Table of substitution energy, distance to the site's neighbours and change in volume per atom for tellurium-doped crystals

For each of 12 tellurium-doped crystals, the table shows the substitution energy, distance to the site's neighbours and change in volume per atom. These figures were computed with PBEsol, using VASP 6.6.1.

| crystal | crystal structure | defect | substitution energy (eV) | mean distance to neighbours (Å) | change in volume (%) |
|---|---|---|---|---|---|
| B4PN3 | Pmm2 | Te-doped, cell of 32 atoms | 6.9 | 2.077 | 3.939 |
| AlIn4P5 | I-4 | Te-doped, cell of 30 atoms | 1.0 | 2.846 | 2.987 |
| Al3AsPN | P3m1 | Te-doped, cell of 24 atoms | 1.4 | 2.595 | 2.974 |
| MgCd3S4 | P2_1/m | Te-doped, cell of 32 atoms | 1.2 | 2.850 | 2.526 |
| CdHgS2 | P6_3mc | Te-doped, cell of 32 atoms | 0.6 | 2.743 | 2.119 |
| Ca6As2Br3Cl3 | P-4m2 | Te-doped, cell of 28 atoms | 2.8 | 3.008 | 1.400 |
| Al4PN3 | P3m1 | Te-doped, cell of 32 atoms | 1.8 | 2.616 | 1.190 |
| AlBSb2 | P3m1 | Te-doped, cell of 36 atoms | 0.8 | 2.574 | 0.901 |
| CsHgSb | P6_3/mmc | Te-doped, cell of 24 atoms | -0.4 | 2.969 | 0.524 |
| RbKIBr | P4/mmm | Te-doped, cell of 32 atoms | 2.9 | 3.496 | 0.190 |
| Ca3PI3 | I4_132 | Te-doped, cell of 28 atoms | 2.2 | 3.094 | -0.194 |
| KI | CsCl type | Te-doped, cell of 32 atoms | 2.6 | 3.652 | -0.208 |

Among these crystals, Te-doped B4PN3 has the largest change in volume per atom (3.939 %) and Te-doped KI the smallest change in volume per atom (-0.208 %). The change in volume per atom mostly runs against the distance to the site's neighbours. A larger distance to the site's neighbours usually comes with a smaller change in volume per atom. Not every crystal fits. Te-doped AlIn4P5 has the larger distance to the site's neighbours (2.846 Å, against 2.574 Å for Te-doped AlBSb2) but the larger change in volume per atom (2.987 %, against 0.901 %).

The defects are neutral. Their energies are for atoms exchanged with the pure elements.